The table lists the degree of spin polarisation near the Fermi level, density of states near the Fermi level and net spin moment per atom of 7 crystals that contain manganese, calculated with AM05 in VASP. Structural relaxation was carried out beforehand with r2SCAN. Unlike the other columns, the mean atomic mass was derived from the formula.

| crystal | structure | degree of spin polarisation (%) | DOS within 0.2 eV of the Fermi level (states/eV per atom) | net moment per atom (μB) | mean atomic mass (u) |
|---|---|---|---|---|---|
| Mn2SiGe | P2_1 | 8 | 0.85 | 0.853 | 53 |
| MnB | I4_1/amd | 26 | 0.74 | 0.867 | 33 |
| Sr2MnO3 | Immm | 29 | 0.18 | 0.577 | 46 |
| MnCo5Ni2 | I4/mmm | 42 | 1.19 | 1.560 | 58 |
| MnCo5Pt2 | I4/mmm | 47 | 1.26 | 1.580 | 92 |
| MnCo5Pd2 | I4/mmm | 64 | 1.12 | 1.596 | 70 |
| La2MnAlSe6 | Fm-3m | 76 | 0.21 | 0.400 | 83 |

For most pairs of crystals in the table, the one with the larger net spin moment per atom also has the higher density of states near the Fermi level. MnB and Mn2SiGe do not follow this trend. MnB has the larger net spin moment per atom (0.867 μB against 0.853 μB), but its density of states near the Fermi level is lower (0.74 states/eV per atom against 0.85 states/eV per atom). The highest density of states near the Fermi level in the table is found for MnCo5Pt2, with 1.26 states/eV per atom. The lowest density of states near the Fermi level is that of Sr2MnO3, with 0.18 states/eV per atom.